# Calculated values of distance to the site's neighbours and change in volume per atom for point defects in crystals that contain germanium

Calculations with PBE in VASP supply the distance to the site's neighbours and change in volume per atom of 8 point defects in crystals that contain germanium, and the table collects the results.

```
crystal    crystal structure                      defect  mean distance to neighbours (Å)  change in volume (%)
Si3Ge5Sn2                R3m   B-doped, cell of 30 atoms                           2.1911                 −3.17
W3Si4Ge2              I4/mmm                      10% Al                           2.6826                 −0.08
Hf4Co7Ge6              Im-3m                      25% Zr                           2.8061                  0.41
Zn2GeSnN4                 Pc                     6.25% C                           2.0711                  0.52
Ge7Sn3                    Cm                    16.7% Sb                           2.7841                  1.30
SiGeN2O                 P2_1  Sb-doped, cell of 30 atoms                           2.0729                  2.68
SnGeSiC                  R3m  Bi-doped, cell of 32 atoms                           2.6276                  3.84
Si13Ge                   R3m                    7.69% Sb                           2.6393                  4.60
```

Si13Ge with 7.69% Sb stands out with a change in volume per atom of 4.60 %, the largest in the table, while the change in volume per atom of B-doped Si3Ge5Sn2, at −3.17 %, is the smallest. Comparing the distance to the site's neighbours with the change in volume per atom across the table, we find no consistent pattern connecting them.